# Electron affinity, minimum direct gap and ionisation energy for a set of films that contain beryllium

GPAW 26.7.0 calculations at the HSE06@PBE level gave the electron affinity, minimum direct gap and ionisation energy of 16 films that contain beryllium shown in the table. The crystal structures had been relaxed with r2SCAN before these calculations.

\begin{tabular}{lrrrrr}
\hline
crystal & crystal structure & film & electron affinity (eV) & minimum direct gap (eV) & ionisation energy (eV) \\
\hline
BeF2(0001) & P3\_121 & 10.6 Å & 2.12 & 9.43 & 11.5 \\
ZnBeHgTe3(010) & Cm & 4.3 Å & 3.09 & 2.70 & 5.8 \\
Na2Be2O3(001) & P2\_1/c & 4.9 Å & 1.53 & 4.60 & 6.0 \\
BeS(110) & zinc blende & 5.2 Å & 3.88 & 3.65 & 7.2 \\
BeCdSn2P4(100) & I-4 & 5.7 Å & 3.44 & 1.60 & 4.9 \\
Zn2BeS3(11-20) & P3m1 & 5.5 Å & 3.43 & 3.77 & 7.0 \\
Zn2BeTeS2(010) & Imm2 & 7.8 Å & 2.94 & 2.48 & 5.4 \\
MgBeHgS3(11-20) & P3m1 & 7.7 Å & 3.55 & 2.90 & 6.4 \\
CaBe2As2(11-20) & P-3m1 & 7.7 Å & 2.31 & 2.57 & 4.4 \\
ZnBeCdSe3(11-20) & P3m1 & 7.9 Å & 3.54 & 2.85 & 6.4 \\
MgBe2As2(11-20) & P-3m1 & 7.5 Å & 3.39 & 1.73 & 5.1 \\
BeSiAs2(110) & I-42d & 15.1 Å & 4.47 & 1.73 & 5.5 \\
BeSe(110) & zinc blende & 9.2 Å & 3.39 & 3.91 & 6.5 \\
BeO(001) & P4\_2/mnm & 13.4 Å & 1.19 & 7.13 & 8.3 \\
BeCd4Te3Se2(010) & Cm & 6.5 Å & 3.63 & 2.34 & 6.0 \\
Zn2BeSeS2(11-20) & P3m1 & 5.6 Å & 3.46 & 3.36 & 6.7 \\
\hline
\end{tabular}

The minimum direct gap ranges from 1.60 eV for BeCdSn2P4(100) to 9.43 eV for BeF2(0001). The ionisation energy and the minimum direct gap tend to increase together: crystals with a higher ionisation energy mostly have a larger minimum direct gap. Zn2BeSeS2(11-20) has a higher ionisation energy than Na2Be2O3(001) (6.7 eV against 6.0 eV), but its minimum direct gap is smaller (3.36 eV against 4.60 eV). BeSiAs2(110) and CaBe2As2(11-20) also deviate from the trend: BeSiAs2(110) has the higher ionisation energy (5.5 eV against 4.4 eV), but its minimum direct gap is smaller (1.73 eV against 2.57 eV).